# Minimum optical phonon frequency, density and volume per atom of crystals of four elements, computed values

All minimum optical phonon frequency, density and volume per atom values for the 14 crystals of four elements below were calculated in the unnamed plane-wave code at the r2SCAN level.

```
crystal      structure  min. optical phonon at Γ (cm⁻¹)  density (g/cm³)  volume per atom (Å³)
Sc2TiSiO7           Cm                            148.3             3.42                 12.26
Li2CdCo6Si3       Cmmm                            127.6             6.93                 11.26
AlGaSbN           Pmm2                            100.5             5.21                 18.52
NaScZn4As4        P2/m                             64.7             5.36                 19.50
RbK2Mn2F7       I4/mmm                             61.7             3.54                 15.91
ZrTiSi2O8         Immm                             54.9             4.61                  9.70
GaIn2Sb2P        I-4m2                             48.3             5.33                 29.77
Ba2LaRuO6          P-1                             45.7             6.46                 15.69
InBi2BrO4       P4/mmm                             34.4             8.31                 16.90
Ba2YSbO6         Fm-3m                             26.1             6.44                 15.00
K2SiI5Br          I4mm                            -31.7             3.92                 38.66
Ba2H3Se6N        P-62m                            -43.6             4.30                 24.66
K3Ta2NbO9       P4/mmm                           -186.7             6.23                 12.72
LuScAl2O6        I-42m                           -252.7             6.42                  9.56
```

No evident connection between the density and the minimum optical phonon frequency emerges from these data. The minimum optical phonon frequency is highest for Sc2TiSiO7, at 148.3 cm⁻¹, and lowest for LuScAl2O6, at -252.7 cm⁻¹. In the phonon table, negative frequencies stand for imaginary modes, and their presence means that the structure is not stable in the form given here.